Elemental crystals: calculated volume per atom, product of resistivity and mean free path and Drude plasma energy

We report the volume per atom, product of resistivity and mean free path and Drude plasma energy of 11 elemental crystals, calculated at the vdW-DF-C09 level with SIESTA 5.4.2.

```
crystal  structure  volume per atom (Å³)  resistivity × mean free path (×10⁻¹⁶ Ω m²)  Drude plasma energy (eV)
Li             hcp                 20.35                                       9.604                      6.55
Pd             fcc                 14.52                                       4.195                      7.37
Mg             hcp                 22.53                                       9.556                      7.76
Re             hcp                 14.62                                       5.778                      7.79
Pt             fcc                 15.10                                       3.502                      8.79
In            R-3m                 26.51                                       7.972                      9.43
In            Cmcm                 26.65                                       7.781                      9.75
In             hcp                 26.69                                       7.587                      9.75
Rh             fcc                 13.60                                       3.240                     10.12
In          I4/mmm                 26.40                                       7.465                     10.32
Ir             fcc                 14.18                                       3.660                     10.74
```

In broad terms, the volume per atom tends to be larger where the product of resistivity and mean free path is larger. Comparing Li with In (hcp) illustrates a departure from the trend. With a product of resistivity and mean free path of 9.604 ×10⁻¹⁶ Ω m² against 7.587 ×10⁻¹⁶ Ω m², Li might be expected to follow the pattern, yet its volume per atom of 20.35 Å³ is smaller than the 26.69 Å³ found for In (hcp).

The mean volume per atom is 26.56 Å³ for the 4 crystals that contain indium and 16.41 Å³ for all others. Values of the volume per atom range from 13.60 Å³ for Rh to 26.69 Å³ for In (hcp).